Below are 10 boron-doped crystals. Their distance to the site's neighbours, substitution energy, density of states near the Fermi level and change in volume per atom come from r2SCAN calculations carried out in VASP 6.6.1.

```json
[
  {"crystal": "Si5C", "crystal structure": "P2/m", "defect": "B-doped, cell of 24 atoms", "mean distance to neighbours (Å)": 1.676, "substitution energy (eV)": -1.13, "DOS within 0.4 eV of the Fermi level (states/eV per atom)": 0.135, "change in volume (%)": 0.956},
  {"crystal": "Hf2TlC", "crystal structure": "P6_3/mmc", "defect": "B-doped, cell of 32 atoms", "mean distance to neighbours (Å)": 2.303, "substitution energy (eV)": 1.11, "DOS within 0.4 eV of the Fermi level (states/eV per atom)": 0.283, "change in volume (%)": 0.936},
  {"crystal": "ZrTiCN", "crystal structure": "R3m", "defect": "B-doped, cell of 28 atoms", "mean distance to neighbours (Å)": 2.266, "substitution energy (eV)": 1.08, "DOS within 0.4 eV of the Fermi level (states/eV per atom)": 0.283, "change in volume (%)": 0.840},
  {"crystal": "HfTiC2", "crystal structure": "R-3m", "defect": "B-doped, cell of 28 atoms", "mean distance to neighbours (Å)": 2.298, "substitution energy (eV)": 1.38, "DOS within 0.4 eV of the Fermi level (states/eV per atom)": 0.162, "change in volume (%)": 0.784},
  {"crystal": "V2AlC", "crystal structure": "P6_3/mmc", "defect": "B-doped, cell of 32 atoms", "mean distance to neighbours (Å)": 2.048, "substitution energy (eV)": 0.82, "DOS within 0.4 eV of the Fermi level (states/eV per atom)": 0.522, "change in volume (%)": 0.597},
  {"crystal": "TiTa3Al2C2", "crystal structure": "P3m1", "defect": "B-doped, cell of 32 atoms", "mean distance to neighbours (Å)": 2.196, "substitution energy (eV)": 0.30, "DOS within 0.4 eV of the Fermi level (states/eV per atom)": 0.307, "change in volume (%)": 0.589},
  {"crystal": "TiMoC2", "crystal structure": "R-3m", "defect": "B-doped, cell of 28 atoms", "mean distance to neighbours (Å)": 2.202, "substitution energy (eV)": 0.21, "DOS within 0.4 eV of the Fermi level (states/eV per atom)": 0.335, "change in volume (%)": 0.589},
  {"crystal": "TaSi4C5", "crystal structure": "P3m1", "defect": "B-doped, cell of 40 atoms", "mean distance to neighbours (Å)": 2.043, "substitution energy (eV)": 1.30, "DOS within 0.4 eV of the Fermi level (states/eV per atom)": 0.168, "change in volume (%)": 0.579},
  {"crystal": "MoSiC2", "crystal structure": "P3m1", "defect": "B-doped, cell of 32 atoms", "mean distance to neighbours (Å)": 1.772, "substitution energy (eV)": 2.08, "DOS within 0.4 eV of the Fermi level (states/eV per atom)": 0.397, "change in volume (%)": -1.890},
  {"crystal": "Si5Sn3", "crystal structure": "P3m1", "defect": "B-doped, cell of 32 atoms", "mean distance to neighbours (Å)": 2.245, "substitution energy (eV)": 0.50, "DOS within 0.4 eV of the Fermi level (states/eV per atom)": 0.077, "change in volume (%)": -2.744}
]
```

Sorting the crystals by substitution energy gives no clear pattern in their change in volume per atom. B-doped MoSiC2 has the highest substitution energy in the table, 2.08 eV, and B-doped Si5C the lowest, -1.13 eV.